Calculations with LDA, performed in SIESTA 5.4.2, provide the density of states near the Fermi level, product of resistivity and mean free path and Drude plasma energy of 10 elemental crystals, which are shown in the table.

| crystal | structure | DOS within 0.2 eV of the Fermi level (states/eV per atom) | resistivity × mean free path (×10⁻¹⁶ Ω m²) | Drude plasma energy (eV) |
|---|---|---|---|---|
| Ag | hcp | 0.269 | 7.938 | 9.35 |
| Au | fcc | 0.272 | 8.302 | 9.13 |
| Cu | fcc | 0.279 | 6.348 | 9.49 |
| Tl | bcc | 0.427 | 8.847 | 8.99 |
| In | I4/mmm | 0.438 | 6.747 | 11.02 |
| Sn | I4_1/amd | 0.462 | 8.213 | 9.24 |
| Al | I4_1/amd | 0.488 | 4.796 | 12.53 |
| Cr | bcc | 0.675 | 5.501 | 7.64 |
| Zr | fcc | 1.373 | 5.555 | 7.13 |
| Ti | fcc | 1.586 | 4.969 | 6.36 |

The values of density of states near the Fermi level span the interval between Ag, at 0.269 states/eV per atom, and Ti, at 1.586 states/eV per atom. As a rule, though not without exceptions, the crystals whose product of resistivity and mean free path is larger are those whose density of states near the Fermi level is lower. The comparison of Tl with Ag runs against this pattern. Although Tl has a larger product of resistivity and mean free path (8.847 ×10⁻¹⁶ Ω m² versus 7.938 ×10⁻¹⁶ Ω m²), its density of states near the Fermi level of 0.427 states/eV per atom is higher than that of Ag (0.269 states/eV per atom).